### Maximum gap near the Fermi level and substitution energy of sulfur-doped crystals

In this experiment 13 sulfur-doped crystals were calculated with PBE in Quantum ESPRESSO 7.5, and their maximum gap near the Fermi level and substitution energy are set out below.

```
crystal,crystal structure,defect,max. gap near the Fermi level (eV),substitution energy (eV)
CsBr,I4/mmm,"S-doped, −1.5% biaxial strain in the (001) plane, cell of 32 atoms",3.352,3.1
LaCl3,P6_3/m,"S-doped, cell of 24 atoms",2.493,2.8
Mg2ZnCl6,–,"S-doped, sheet, cell of 27 atoms",3.532,2.6
Mg2Zn3O5,R3m,"S-doped, cell of 30 atoms",1.082,2.1
Sc2InN3,P-3m1,"S-doped, cell of 24 atoms",0.904,1.4
Al2Ga3P5,R3m,"S-doped, cell of 30 atoms",1.548,0.5
Al5Sb2As2P,Cm,"S-doped, cell of 30 atoms",0.800,0.3
Li2Zn2AsP,R3m,"S-doped, +1.2% biaxial strain in the (0001) plane, cell of 24 atoms",0.580,0.2
Bi2Sb4Te3Se6,–,"S-doped, sheet, cell of 30 atoms",0.801,0.1
MgZn2HgSe4,Pmm2,"S-doped, cell of 32 atoms",0.722,0.0
Bi2Te3,–,"S-doped, sheet, cell of 35 atoms",0.902,-0.1
Cd5Te4Se,Cm,"S-doped, cell of 30 atoms",0.466,-0.2
MgCdTe2,P-4m2,"S-doped, cell of 32 atoms",1.324,-0.5
```

No crystal in the table exceeds S-doped Mg2ZnCl6 in maximum gap near the Fermi level (3.532 eV), and none falls below S-doped Cd5Te4Se (0.466 eV). Sorting the table by maximum gap near the Fermi level shows the substitution energy increasing for the most part.

A departure from this is found for S-doped MgCdTe2 and S-doped Al5Sb2As2P. Although the maximum gap near the Fermi level of S-doped MgCdTe2 is larger (1.324 eV versus 0.800 eV), its substitution energy is lower (−0.5 eV versus 0.3 eV). For the 3 crystals that contain selenium, the mean maximum gap near the Fermi level comes to 0.663 eV. The remaining crystals average 1.652 eV.